For 9 crystals that contain lead, the maximum zone-centre phonon frequency without LO shift, formation energy and density were calculated in MACE 0.3.16 at the MACE-MPA-0 level and are listed below.

```json
[
  {"crystal": "HfAl2PbO6", "structure": "Imm2", "max. phonon at Γ, no LO shift (cm⁻¹)": 732.73, "formation energy (eV/atom)": -2.7532, "density (g/cm³)": 8.116},
  {"crystal": "Co6PbSb", "structure": "P4/mmm", "max. phonon at Γ, no LO shift (cm⁻¹)": 199.57, "formation energy (eV/atom)": 0.2784, "density (g/cm³)": 10.679},
  {"crystal": "BaTiPbO4", "structure": "I4mm", "max. phonon at Γ, no LO shift (cm⁻¹)": 509.64, "formation energy (eV/atom)": -2.5869, "density (g/cm³)": 7.063},
  {"crystal": "PbSnS2", "structure": "R-3m", "max. phonon at Γ, no LO shift (cm⁻¹)": 217.77, "formation energy (eV/atom)": -0.4693, "density (g/cm³)": 6.185},
  {"crystal": "Pb6O", "structure": "P-31c", "max. phonon at Γ, no LO shift (cm⁻¹)": 76.39, "formation energy (eV/atom)": -0.1771, "density (g/cm³)": 10.753},
  {"crystal": "ZrHfPb2O6", "structure": "I4mm", "max. phonon at Γ, no LO shift (cm⁻¹)": 767.13, "formation energy (eV/atom)": -2.6540, "density (g/cm³)": 8.708},
  {"crystal": "ZrPb2O6", "structure": "C222", "max. phonon at Γ, no LO shift (cm⁻¹)": 767.52, "formation energy (eV/atom)": -1.5268, "density (g/cm³)": 4.104},
  {"crystal": "BaSrPb2O6", "structure": "P4mm", "max. phonon at Γ, no LO shift (cm⁻¹)": 590.59, "formation energy (eV/atom)": -1.8013, "density (g/cm³)": 7.534},
  {"crystal": "ZrSn2Pb3O9", "structure": "P4/mmm", "max. phonon at Γ, no LO shift (cm⁻¹)": 702.93, "formation energy (eV/atom)": -1.8491, "density (g/cm³)": 8.474}
]
```

At the top of the maximum zone-centre phonon frequency without LO shift range sits ZrPb2O6 with 767.52 cm⁻¹. At the bottom is Pb6O with 76.39 cm⁻¹. By and large, maximum zone-centre phonon frequency without LO shift decreases as formation energy increases across these crystals. Compare ZrPb2O6 with BaTiPbO4. The formation energy of ZrPb2O6 is higher (−1.5268 eV/atom against −2.5869 eV/atom), yet its maximum zone-centre phonon frequency without LO shift (767.52 cm⁻¹) is higher than that of BaTiPbO4 (509.64 cm⁻¹). Of the crystals in the table, 3 contain zirconium. Their mean maximum zone-centre phonon frequency without LO shift is 745.86 cm⁻¹, compared with 387.78 cm⁻¹ for the remainder.